# Crystals that contain indium and their volume per atom, minimum direct gap and formation energy

Below you'll find 11 crystals that contain indium with their volume per atom, minimum direct gap and formation energy. These are calculated values. The method was HSE06, run in VASP. Mean atomic mass needs no calculation here. The formula alone gives it.

\begin{tabular}{lrrrrr}
\hline
crystal & structure & mean atomic mass (u) & volume per atom (Å³) & minimum direct gap (eV) & formation energy (eV/atom) \\
\hline
GaInAs2 & P3m1 & 83.60 & 25.73 & 0.4 & -0.3810 \\
AgInTe2 & I-42d & 119.47 & 34.19 & 1.0 & -0.4178 \\
In2CuSbSe2 & I-4m2 & 95.48 & 28.05 & 0.3 & -0.4227 \\
In2S3 & R-3c & 65.16 & 22.12 & 1.7 & -0.6246 \\
LiIn3P2Te2 & P-4m2 & 83.57 & 28.95 & 1.5 & -0.5281 \\
ScInAg2S4 & P2/m & 62.97 & 23.79 & 2.6 & -0.9334 \\
ScInCu2S4 & P222\_1 & 51.89 & 21.38 & 2.2 & -0.9783 \\
InCuSe2 & I-42d & 84.08 & 24.88 & 0.9 & -0.6010 \\
InSbF6 & R-3 & 43.82 & 17.57 & 4.7 & -2.2915 \\
InCuTe2 & I-42d & 108.39 & 30.55 & 1.0 & -0.4316 \\
Sc2In2P3F3 & C2 & 46.95 & 20.52 & 1.4 & -1.8333 \\
\hline
\end{tabular}

Crystals with a larger minimum direct gap mostly have a lower formation energy. It is a tendency, not a strict rule. In2S3 and Sc2In2P3F3 go against this. In2S3 has the larger minimum direct gap, 1.7 eV against 1.4 eV. Yet its formation energy is higher, −0.6246 eV/atom against −1.8333 eV/atom.